## Elastic constant C13, mean nearest-neighbour distance and bulk modulus of crystals of space group R3m

For 8 crystals of space group R3m, the elastic constant C13, mean nearest-neighbour distance and bulk modulus shown below come from calculations with MACE-MPA-0, run in MACE.

| crystal | C13 (GPa) | mean nearest-neighbour distance (Å) | bulk modulus (GPa) |
|---|---|---|---|
| Cr3PO7 | 124.2 | 1.7499 | 141 |
| HfWGeC | 102.6 | 2.3067 | 162 |
| NbSi6C7 | 90.9 | 1.9158 | 204 |
| Zr2CoAuSn2 | 81.6 | 2.6339 | 123 |
| Al2AsP | 55.8 | 2.4030 | 91 |
| Al2Ga2AsP3 | 47.9 | 2.3885 | 86 |
| SnPbSeS | 36.6 | 2.9873 | 45 |
| Al4InSb4As | 30.6 | 2.6448 | 50 |

By and large, the higher the elastic constant C13, the higher the bulk modulus. Not every pair fits. With an elastic constant C13 of 124.2 GPa, Cr3PO7 is ahead of NbSi6C7 at 90.9 GPa, but its bulk modulus of 141 GPa is lower than the 204 GPa of NbSi6C7.